Calculated change in volume per atom and maximum gap near the Fermi level of point defects in crystals that contain sulfur

Using the unnamed code with PBEsol, we calculated the change in volume per atom and maximum gap near the Fermi level of 13 point defects in crystals that contain sulfur. The results are tabulated here.

```
crystal,crystal structure,defect,change in volume (%),max. gap near the Fermi level (eV)
In2HgS4,I4_1/amd,"Sn-doped, cell of 28 atoms",0.9,0.2
Cu2SiS3,Cc,"V-doped, cell of 36 atoms",0.4,0.4
SnS2,I4_1/amd,"Ta-doped, cell of 24 atoms",-0.6,0.5
SrSnS3,Pnma,"Bi-doped, cell of 40 atoms",0.8,0.5
Cd6Se5S,R3,4.17% Ag,-0.5,0.5
KY2CuS4,Cmcm,"Cl-doped, cell of 32 atoms",-0.4,0.8
AgGaS2,I-42d,6.25% In,0.8,0.9
CuBS2,I-42d,"O-doped, cell of 32 atoms",-1.0,1.6
Ga2S3,Cc,"Al-doped, cell of 40 atoms",0.0,1.8
KLuS2,C2/m,"11.1% Hf, −1.5% biaxial strain in the (10-10) plane",-1.0,1.9
ZnS,P6_3mc,"Ca-doped, cell of 32 atoms",3.0,2.1
Mg2AlAgS4,I-42m,"Na-doped, cell of 40 atoms",1.0,2.2
Mg2Zn3S5,R3m,"Li-doped, cell of 40 atoms",-0.9,2.3
```

Within this table, maximum gap near the Fermi level gives little indication of change in volume per atom.